Mean nearest-neighbour distance and minimum optical phonon frequency for crystals of space group P3m1, as calculated

The table below lists the mean nearest-neighbour distance and minimum optical phonon frequency of 10 crystals of space group P3m1, all calculated with HSE06 in the unnamed code.

| crystal | mean nearest-neighbour distance (Å) | min. optical phonon at Γ (cm⁻¹) |
|---|---|---|
| Ta2NbSiC4 | 2.001 | 71.01 |
| Al2GaSbAs2 | 2.493 | 53.41 |
| WMoSi2C4 | 1.913 | 86.13 |
| AlWN2 | 1.888 | 177.13 |
| SiSn | 2.600 | 43.59 |
| MgZrN2 | 2.082 | 155.87 |
| GaB2SbAs2 | 2.146 | 70.95 |
| ZrCuN2 | 2.027 | 80.14 |
| SiC | 1.882 | 171.17 |
| AlAgS2 | 2.413 | 32.31 |

Crystals with a higher minimum optical phonon frequency mostly have a smaller mean nearest-neighbour distance. MgZrN2 and Ta2NbSiC4 go against the tendency. Although the minimum optical phonon frequency of MgZrN2 is higher (155.87 cm⁻¹ versus 71.01 cm⁻¹), its mean nearest-neighbour distance is larger than that of Ta2NbSiC4 (2.082 Å versus 2.001 Å). The mean minimum optical phonon frequency is 137.71 cm⁻¹ for the 3 crystals that contain nitrogen and 75.51 cm⁻¹ for all the others.